## Volume per atom and density in a set of crystals that contain germanium

We calculated the volume per atom and density of 9 crystals that contain germanium with PBE in VASP, and the table collects the results. The mean atomic mass was obtained from the chemical formula rather than from the calculations.

```
crystal,structure,volume per atom (Å³),mean atomic mass (u),density (g/cm³)
MgGe2,P4/mmm,21.68,57,4.3
CoGe3,Cu3Au type,16.20,69,7.1
Ge3Cl,P6_3/mmc,24.53,63,4.3
GeSn2N2,P-3m1,17.23,68,6.5
Cs3Ge2S3,R-3m,39.36,80,3.4
InGe3O3,Cm,18.75,54,4.8
Ge3F2,P-3m1,23.09,51,3.7
WGe,P4/nmm,16.92,128,12.6
Ta4IrGe,P6/mmm,17.37,165,15.8
```

Comparing any two crystals, the one with the larger volume per atom usually has the lower density. The tendency does not hold for Ta4IrGe and CoGe3. Although Ta4IrGe has the larger volume per atom, 17.37 Å³ compared with 16.20 Å³, its density of 15.8 g/cm³ is higher than the 7.1 g/cm³ of CoGe3. The mean atomic mass of Ta4IrGe is 165 u, compared with 69 u for CoGe3. This explains why Ta4IrGe is denser even though its atoms take up more room, because density equals mean atomic mass divided by volume per atom. With volumes per atom of 17.23 Å³ and 16.92 Å³, GeSn2N2 and WGe are almost equal in this respect. Their densities, 6.5 g/cm³ and 12.6 g/cm³, are not. Among these crystals, CoGe3 has the smallest volume per atom, 16.20 Å³, while that of Cs3Ge2S3 is largest, 39.36 Å³.